# Table of volume per atom and density for crystals of two elements

In the unnamed code, we ran LDA+SOC calculations on 10 crystals of two elements. The table holds the resulting volume per atom and density. The mean atomic mass in the table is not a result of the calculations. It follows directly from the chemical formula.

| crystal | structure | volume per atom (Å³) | mean atomic mass (u) | density (g/cm³) |
|---|---|---|---|---|
| KI | rock salt | 39.75 | 83 | 3.47 |
| CsCl | CsCl type | 31.27 | 84 | 4.47 |
| InTe | rock salt | 28.46 | 121 | 7.07 |
| RbCl | CsCl type | 27.11 | 60 | 3.70 |
| LaS | rock salt | 23.97 | 85 | 5.92 |
| YHg | CsCl type | 23.51 | 145 | 10.22 |
| GaSb | Immm | 22.17 | 96 | 7.17 |
| KIr | CsCl type | 20.98 | 116 | 9.16 |
| ZnS | wurtzite | 18.59 | 49 | 4.35 |
| GaN | zinc blende | 11.05 | 42 | 6.29 |

In most cases, the crystals whose density is higher are also those whose mean atomic mass is higher. GaN and KI go against this tendency. The density is 6.29 g/cm³ for GaN and 3.47 g/cm³ for KI, so it is higher for GaN, but the mean atomic mass of GaN is lower: 42 u compared with 83 u.

Because density equals the mean atomic mass divided by the volume per atom, KI can be less dense than GaN despite its heavier atoms. Its volume per atom is 39.75 Å³, against 11.05 Å³ for GaN. Of all crystals in the table, YHg has the highest density (10.22 g/cm³), and KI has the lowest density (3.47 g/cm³).